Data on mean nearest-neighbour distance and density of states near the Fermi level for films with (10-10) faces

For each of 10 films with (10-10) faces, the table gives mean nearest-neighbour distance and density of states near the Fermi level. The values come from calculations with PBE, carried out in SIESTA.

```
crystal,crystal structure,film,mean nearest-neighbour distance (Å),DOS within 0.2 eV of the Fermi level (states/eV per atom)
NiRu(10-10),R-3m,5.3 Å,2.4989,2.01
ZrHf(10-10),R-3m,5.4 Å,2.9751,1.39
AuS(10-10),–,"10 Å, S at the surface",2.4090,0.82
CuPt(10-10),R-3m,3.9 Å,2.5669,0.81
WMoGe2(10-10),–,"8 Å, Ge at the surface",2.5218,0.76
AuSn(10-10),NiAs type,7.6 Å,2.8403,0.57
Ta2GaC(10-10),–,"8 Å, Ga at the surface",2.2945,0.57
LiTiS2(10-10),P-3m1,11.7 Å,2.4309,0.40
GaSe(10-10),NiAs type,13.3 Å,2.7464,0.37
ZnAl2(10-10),CdI2 type,9.7 Å,2.7121,0.36
```

Of all entries, NiRu(10-10) has the highest density of states near the Fermi level, 2.01 states/eV per atom, and ZnAl2(10-10) the lowest density of states near the Fermi level, 0.36 states/eV per atom. A relation between mean nearest-neighbour distance and density of states near the Fermi level cannot be made out from these values. For NiRu(10-10) and WMoGe2(10-10), the mean nearest-neighbour distance is 2.4989 Å and 2.5218 Å respectively, nearly the same, whereas the density of states near the Fermi level is 2.01 states/eV per atom and 0.76 states/eV per atom.